Computed with r2SCAN (VASP 6.6.1): formation energy and density for 11 crystals that contain silicon. The mean atomic mass is not a computed result, it follows from the formula.

| crystal | formation energy (eV/atom) | density (g/cm³) | mean atomic mass (u) |
|---|---|---|---|
| Pt3IrSi4 (Pm) | -0.74 | 12.45 | 111.2 |
| SiGeSn3 (Pm) | 0.10 | 5.15 | 91.4 |
| Tl6SiGeF14 (Cmmm) | -2.52 | 7.18 | 72.4 |
| ZrHfSi3Ge (Cm) | -0.58 | 7.01 | 71.1 |
| Hf2SiGeO8 (I-4) | -3.17 | 8.12 | 48.8 |
| Ni2Si (P6_3/mmc) | -0.49 | 7.56 | 48.5 |
| V4MoSi3 (I4/mcm) | -0.55 | 6.01 | 48.0 |
| Ti2TaVSi8 (C222) | -0.48 | 5.57 | 46.0 |
| Co2PdRuSi8 (Pmmm) | -0.35 | 5.52 | 45.8 |
| Si5C3 (Pmm2) | 0.50 | 2.82 | 22.1 |
| SiB4 (R-3m) | 0.28 | 2.55 | 14.3 |

Where the formation energy is higher, the density is mostly lower. Ni2Si breaks the pattern relative to ZrHfSi3Ge, with a higher formation energy (-0.49 eV/atom vs -0.58 eV/atom) but a higher density (7.56 g/cm³ vs 7.01 g/cm³). Pt3IrSi4 has the highest density (12.45 g/cm³), SiB4 the lowest (2.55 g/cm³).